We calculate band gaps for 14 crystals of space group P3_121 with HSE06@PBE, running GPAW, and list the results below. We take structures that were relaxed beforehand with PBE, not with the method of these calculations. Mean atomic mass needs no calculation. The formula fixes it.

\begin{tabular}{lrr}
\hline
crystal & band gap (eV) & mean atomic mass (u) \\
\hline
BeF2 & 10.5 & 15.7 \\
AlNO4 & 7.5 & 17.5 \\
SiO2 & 7.5 & 20.0 \\
BeCl2 & 7.9 & 26.6 \\
GaPO4 & 6.3 & 27.4 \\
S & 3.6 & 32.1 \\
GaAsO4 & 4.9 & 34.8 \\
AlSbO4 & 4.4 & 35.5 \\
GaSbO4 & 3.9 & 42.6 \\
SnO2 & 3.4 & 50.2 \\
BeBr2 & 6.2 & 56.3 \\
GaBiO4 & 2.4 & 57.1 \\
BaZnO2 & 3.8 & 58.7 \\
HgTe & 1.1 & 164.1 \\
\hline
\end{tabular}

We see a general tendency for a larger band gap to go with a lower mean atomic mass. Not every pair follows the pattern. For BeBr2 and S, the band gaps are 6.2 eV and 3.6 eV, so BeBr2 has the larger band gap, yet the mean atomic masses are 56.3 u and 32.1 u, and the mean atomic mass of BeBr2 is the higher one. Among these crystals, 3 contain beryllium. Their band gap averages 8.2 eV, while the rest average 4.4 eV.